### Lattice parameter a and density for a set of crystals with the zinc-blende structure

The table below lists the lattice parameter a and density of 17 crystals with the zinc-blende structure, which we calculate with LDA in GPAW 26.7.0.

\begin{tabular}{lrr}
\hline
crystal & a (Å) & density (g/cm³) \\
\hline
FeN & 4.15 & 6.471 \\
VN & 4.35 & 5.256 \\
GaN & 4.52 & 6.038 \\
WN & 4.58 & 13.667 \\
ScN & 4.79 & 3.564 \\
NaF & 4.97 & 2.265 \\
SnC & 4.98 & 7.018 \\
ZnS & 5.29 & 4.376 \\
NiSb & 5.55 & 7.022 \\
TaSi & 5.67 & 7.628 \\
TiGe & 5.69 & 4.343 \\
HgS & 5.82 & 7.818 \\
GeS & 5.92 & 3.352 \\
GeSn & 6.05 & 5.746 \\
SnS & 6.33 & 3.940 \\
AgI & 6.37 & 6.045 \\
HgTe & 6.43 & 8.196 \\
\hline
\end{tabular}

Across the table, the lattice parameter a gives no clear indication of the density. A close match in lattice parameter a, 4.52 Å for GaN and 4.58 Å for WN, comes here with a clear gap in density, 6.038 g/cm³ against 13.667 g/cm³. LDA usually gives volumes slightly smaller than measured, and so densities slightly too high.